# Formation energy and band gap in a set of crystals of space group R-3m that contain fluorine

We calculated the formation energy and band gap of 7 crystals of space group R-3m that contain fluorine with LDA, using GPAW 26.7.0. The table shows the results. With LDA, calculated band gaps usually fall below the measured values.

| crystal | formation energy (eV/atom) | band gap (eV) |
|---|---|---|
| NaTlF4 | -2.36 | 2.75 |
| LiHF2 | -2.54 | 8.12 |
| NaGaF4 | -2.78 | 4.40 |
| NaInF4 | -2.79 | 4.29 |
| Zr2HfWF12 | -3.16 | 0.00 |
| NaYF4 | -3.89 | 6.81 |
| LuOF | -4.12 | 5.13 |

Among these crystals, the band gap is largest for LiHF2 (8.12 eV) and smallest for Zr2HfWF12 (0.00 eV). The formation energy does not follow the band gap in any clear way for these crystals. For NaGaF4 4.40 eV, NaInF4 4.29 eV, NaTlF4 2.75 eV, one element goes down its group from crystal to crystal, and each step lowers the band gap.